Point defects in crystals that contain tin: distance to the site's neighbours and change in volume per atom from calculations

The table below lists 12 point defects in crystals that contain tin with their distance to the site's neighbours and change in volume per atom. All of these values come from rev-vdW-DF2 calculations run in VASP 6.6.1.

| crystal | crystal structure | defect | mean distance to neighbours (Å) | change in volume (%) |
|---|---|---|---|---|
| Cu2ZnSnS4 | I-4 | 25% I | 2.9083 | 14.6 |
| Ge3SnTeSe3 | Pm | 16.7% Sb | 2.9154 | 0.8 |
| TiSnSe2S2 | P3m1 | Cl-doped, cell of 24 atoms | 2.7564 | 0.8 |
| HfSnSe4 | P-3m1 | 16.7% Nb | 2.6140 | -0.6 |
| WSnSe4 | P-6m2 | 6.25% Sb | 2.8089 | -0.8 |
| SnCl2 | Pnma | Ga-doped, cell of 24 atoms | 2.8694 | -0.8 |
| Sn | diamond | 3.12% Al | 2.7066 | -1.4 |
| Sn3Se4S2 | P-3m1 | P-doped, cell of 36 atoms | 2.6443 | -1.5 |
| SnSb2Te2S2 | R3m | P-doped, cell of 28 atoms | 2.6502 | -2.5 |
| Sn5PbO6 | P4mm | 10% Bi | 2.2430 | -2.7 |
| SnO | P4/nmm | 25% Sb | 2.1883 | -6.0 |
| SnSeS | P3m1 | 25% Al | 2.4767 | -6.1 |

If you sort by change in volume per atom, the distance to the site's neighbours tends to climb along with it. It is a tendency, not a strict rule. HfSnSe4 with 16.7% Nb and Sn with 3.12% Al go against the trend. HfSnSe4 with 16.7% Nb has the larger change in volume per atom of the two (-0.6 % versus -1.4 %), but its distance to the site's neighbours of 2.6140 Å is smaller than the 2.7066 Å we get for Sn with 3.12% Al. If you scan the distance to the site's neighbours column, the top value belongs to Ge3SnTeSe3 with 16.7% Sb with 2.9154 Å and the bottom value to SnO with 25% Sb with 2.1883 Å.